**The effective hole mass, density and band gap of crystals that contain potassium**

For 7 crystals that contain potassium, the effective hole mass, density and band gap come from calculations with r2SCAN in the unnamed plane-wave code. The table collects them.

| crystal | hole mass (mₑ) | density (g/cm³) | band gap (eV) |
|---|---|---|---|
| K2Na3Cl5 (I4/mmm) | 2.36 | 2.1 | 5.6 |
| K4BrCl3 (R-3m) | 2.29 | 2.2 | 5.2 |
| K4I3Cl (Pm-3m) | 1.16 | 2.8 | 4.7 |
| K3Na2Br5 (I4/mmm) | 1.47 | 2.9 | 4.8 |
| K4IBr2Cl (I4/mmm) | 0.91 | 3.0 | 4.6 |
| KInS2 (I4/mcm) | 1.03 | 3.5 | 2.7 |
| K2WO4 (C2/m) | 3.13 | 4.2 | 5.2 |

At the top of the range in band gap is K2Na3Cl5, with 5.6 eV. At the bottom is KInS2, with 2.7 eV. The band gap and the effective hole mass tend to rise together. A larger band gap usually comes with a larger effective hole mass. K2Na3Cl5 and K2WO4 go against this. K2Na3Cl5 has a larger band gap (5.6 eV against 5.2 eV), yet its effective hole mass is smaller (2.36 mₑ against 3.13 mₑ). The mean band gap is 5.0 eV for the 4 crystals that contain chlorine, and 4.2 eV for the others.